The table lists 10 crystals of space group P3m1 with their minimum direct gap and volume per atom. All values were calculated with PBE in GPAW 26.7.0. The densities here are probably slightly too low. PBE usually gives volumes slightly larger than measured.

| crystal | minimum direct gap (eV) | volume per atom (Å³) |
|---|---|---|
| Zn3BeS4 | 2.497 | 18.8 |
| Si3Ge2C5 | 3.202 | 11.3 |
| ZnPb2S3 | 1.576 | 29.4 |
| MgS | 3.380 | 23.1 |
| AlB2N3 | 4.133 | 7.5 |
| MgZn5Hg2Te8 | 0.362 | 31.7 |
| HfSi2GeO8 | 3.716 | 21.6 |
| AgAsSe2 | 0.472 | 27.8 |
| Mg3ZnHg2Te6 | 0.527 | 34.3 |
| HgPbTeS | 0.386 | 35.8 |

Crystals with a larger volume per atom mostly have a smaller minimum direct gap. This is a tendency, and exceptions occur. MgS and Zn3BeS4 form an exception. The volume per atom of MgS is 23.1 Å³, against 18.8 Å³ for Zn3BeS4. The minimum direct gap of MgS is 3.380 eV, which is larger than the 2.497 eV of Zn3BeS4. HfSi2GeO8 and Si3Ge2C5 form one more exception. With 21.6 Å³, HfSi2GeO8 has a larger volume per atom than Si3Ge2C5 with 11.3 Å³. Even so, HfSi2GeO8 has a larger minimum direct gap, at 3.716 eV against 3.202 eV. The 3 crystals that contain tellurium have a mean minimum direct gap of 0.425 eV. The other crystals have a mean of 2.711 eV.